Here the calculated ionisation energy and band gap are shown for 7 films with (001) faces. The values come from PBE+D3(BJ) calculations carried out in SIESTA 5.4.2. The calculations start from structures that were relaxed earlier with PBEsol.

| crystal | crystal structure | film | ionisation energy (eV) | band gap (eV) |
|---|---|---|---|---|
| BaSeS3(001) | P2_1/m | 20.4 Å | 4.644 | 0.92 |
| ZnSnO3(001) | C2/m | 17.7 Å | 7.460 | 1.34 |
| MgSn2O5(001) | Cmcm | 5.1 Å | 5.685 | 0.17 |
| GeO2(001) | P4_12_12 | 9.0 Å | 7.872 | 2.27 |
| SiO2(001) | P4_12_12 | 7.0 Å | 8.114 | 3.69 |
| ZnSb2O6(001) | P4_2/mnm | 14.0 Å | 6.899 | 0.67 |
| Si3GeO8(001) | Immm | 9.1 Å | 7.463 | 2.14 |

The band gap mostly follows the ionisation energy, so that a higher ionisation energy tends to come with a larger band gap. BaSeS3(001) and MgSn2O5(001) are one counterexample. The ionisation energy of MgSn2O5(001) (5.685 eV) is higher than that of BaSeS3(001) (4.644 eV), but the band gap of MgSn2O5(001) (0.17 eV) is smaller than that of BaSeS3(001) (0.92 eV). At 3.69 eV, the band gap of SiO2(001) is the largest in this set, while MgSn2O5(001) has the smallest band gap, 0.17 eV.